This table gathers 16 crystals of three elements and gives the volume per atom and formation energy of each, as r2SCAN predicts them in GPAW.

| crystal | structure | volume per atom (Å³) | formation energy (eV/atom) |
|---|---|---|---|
| NiIrSi2 | Pmn2_1 | 13.3 | -0.627 |
| Zr4Co7Ge6 | Im-3m | 14.1 | -0.551 |
| Ca2LiGe | F-43m | 24.0 | -0.161 |
| Pt4SiGe3 | I4mm | 15.7 | -0.431 |
| Al2PbC2 | P-3m1 | 14.4 | 0.292 |
| Ge2SnO6 | C2 | 14.6 | -1.655 |
| ScAlAs2 | P3m1 | 25.7 | -0.815 |
| NbMo2N3 | P-6m2 | 10.2 | -0.696 |
| Sr2IBr3 | P-6m2 | 49.2 | -2.232 |
| KNbO3 | cubic perovskite | 12.7 | -2.788 |
| Al3AsP2 | Pmm2 | 21.3 | -0.710 |
| NbW2Mo | Pm | 16.3 | -0.063 |
| Si3Sn4C | P3m1 | 24.7 | 0.647 |
| HgPtSi | half-Heusler | 19.6 | 0.044 |
| In4SbP3 | Amm2 | 27.8 | -0.304 |
| TiNi2Au | Heusler | 13.4 | -0.279 |

The volume per atom ranges from 10.2 Å³ for NbMo2N3 up to 49.2 Å³ for Sr2IBr3. The formation energies scatter without a clear trend when we order the crystals by volume per atom. On average, the volume per atom comes to 13.1 Å³ for the 3 crystals that contain niobium and to 21.4 Å³ for the rest.